**Computed effective hole mass and volume per atom for a set of crystals that contain tin**

For 8 crystals that contain tin, the effective hole mass and volume per atom were calculated with revPBE+D3(BJ) using CP2K, and the results are given below.

```
crystal              hole mass (mₑ)  volume per atom (Å³)
Rb2SnPbBr6 (P4/mmm)            0.09                  40.6
Rb2SnPbCl6 (P4/mmm)            0.14                  35.4
ZnSnP2 (I-42d)                 0.17                  22.1
SnPbAsP (R3m)                  0.40                  32.2
Si2GeSnO8 (Pmmm)               1.48                   9.4
SiGeSn2O8 (P2/m)               1.56                  10.5
Mg2GeSnO6 (R3)                 2.05                  10.7
Si2SnO6 (C2)                   2.81                  13.4
```

The effective hole mass and the volume per atom largely run in opposite directions: the larger the volume per atom, the smaller the effective hole mass in most cases. An exception to this tendency is Si2SnO6: its volume per atom is larger than that of Si2GeSnO8 (13.4 Å³ against 9.4 Å³), yet its effective hole mass is larger (2.81 mₑ against 1.48 mₑ). Of the crystals listed, 3 contain lead. Their mean volume per atom is 36.1 Å³, against 13.2 Å³ for the remaining entries. At the upper end of the range of volume per atom lies Rb2SnPbBr6 with 40.6 Å³. At the lower end lies Si2GeSnO8 with 9.4 Å³.